### Formation energy and effective hole mass of crystals that contain gallium

For 7 crystals that contain gallium, the table gives the formation energy and effective hole mass as calculated with LDA in CP2K.

| crystal | structure | formation energy (eV/atom) | hole mass (mₑ) |
|---|---|---|---|
| Ga4Se3S | Cm | -0.613 | 0.2 |
| AlGa3P4 | Amm2 | -0.479 | 0.2 |
| Al3GaSb2As2 | Pm | -0.288 | 0.2 |
| Y3GaN4 | P-43m | -1.433 | 1.4 |
| GaIn3Se2S2 | P3m1 | -0.556 | 0.2 |
| Ga3AlAs4 | P3m1 | -0.363 | 0.1 |
| Al3Ga2InSb4P2 | C2 | -0.236 | 0.1 |

A larger effective hole mass generally goes with a lower formation energy. Al3GaSb2As2 and Ga3AlAs4 run against this tendency. Al3GaSb2As2 has the larger effective hole mass, 0.2 mₑ against 0.1 mₑ, but its formation energy, -0.288 eV/atom, is higher than the -0.363 eV/atom of Ga3AlAs4.